**Summary of distance to the site's neighbours and density of states near the Fermi level across point defects in crystals that contain aluminium**

Below are distance to the site's neighbours and density of states near the Fermi level of 9 point defects in crystals that contain aluminium. All values come from r2SCAN calculations run in VASP 6.6.1.

| crystal | crystal structure | defect | mean distance to neighbours (Å) | DOS within 0.4 eV of the Fermi level (states/eV per atom) |
|---|---|---|---|---|
| HfAl | P4/mmm | 12.5% Nb | 2.93 | 0.600 |
| Ta2Al5Ag | P4/mmm | Pt-doped, cell of 32 atoms | 2.94 | 0.428 |
| Ta3Al5 | P4/mmm | 10% Si | 2.82 | 0.423 |
| Hf3TiAl2C2 | P3m1 | Nb-doped, cell of 32 atoms | 2.18 | 0.307 |
| Al5Rh2Ru3 | C2/m | 20% Sn | 2.64 | 0.250 |
| Ta3AlC2 | P6_3/mmc | 5.56% Zr | 2.27 | 0.217 |
| Al3NiPt | P3m1 | Ga-doped, cell of 30 atoms | 2.73 | 0.200 |
| Al2RhRu | P4/mmm | 25% Au | 2.67 | 0.196 |
| Al2AsN | Cm | Sn-doped, cell of 32 atoms | 2.14 | 0.095 |

In most cases a larger distance to the site's neighbours comes with a higher density of states near the Fermi level. The comparison between Ga-doped Al3NiPt and Nb-doped Hf3TiAl2C2 breaks the pattern. The distance to the site's neighbours is 2.73 Å for Ga-doped Al3NiPt and 2.18 Å for Nb-doped Hf3TiAl2C2, but the density of states near the Fermi level of Ga-doped Al3NiPt, 0.200 states/eV per atom, is lower than the 0.307 states/eV per atom found for Nb-doped Hf3TiAl2C2. The density of states near the Fermi level ranges from 0.095 states/eV per atom for Sn-doped Al2AsN to 0.600 states/eV per atom for HfAl with 12.5% Nb.